### A table of films with (010) faces with their ionisation energy, minimum direct gap and electron affinity

The table below lists the ionisation energy, minimum direct gap and electron affinity of 7 films with (010) faces, all calculated with rSCAN in VASP. The crystal structures used here had been relaxed beforehand with r2SCAN.

| crystal | crystal structure | film | ionisation energy (eV) | minimum direct gap (eV) | electron affinity (eV) |
|---|---|---|---|---|---|
| Sr3P4(010) | Fdd2 | 12.9 Å | 3.40 | 1.12 | 2.280 |
| K4HfCS6(010) | Imm2 | 17.0 Å | 4.83 | 2.00 | 2.896 |
| Si3Sn(010) | Fmm2 | 19.3 Å, H-capped | 4.46 | 0.70 | 3.871 |
| ZnHg2Te3(010) | Imm2 | 13.8 Å | 5.23 | 0.89 | 4.334 |
| Al2GaSb2As(010) | Imm2 | 12.7 Å | 5.06 | 0.98 | 4.338 |
| Si2GeN4(010) | P2_1/m | 7.4 Å | 6.08 | 1.32 | 4.759 |
| Al3Sb2As(010) | Imm2 | 6.4 Å | 5.44 | 0.51 | 5.024 |

There is a tendency for the electron affinity and the ionisation energy to rise together: crystals with a larger electron affinity usually have a higher ionisation energy. One exception: Si3Sn(010) has a larger electron affinity than K4HfCS6(010) (3.871 eV against 2.896 eV), while its ionisation energy is lower (4.46 eV against 4.83 eV).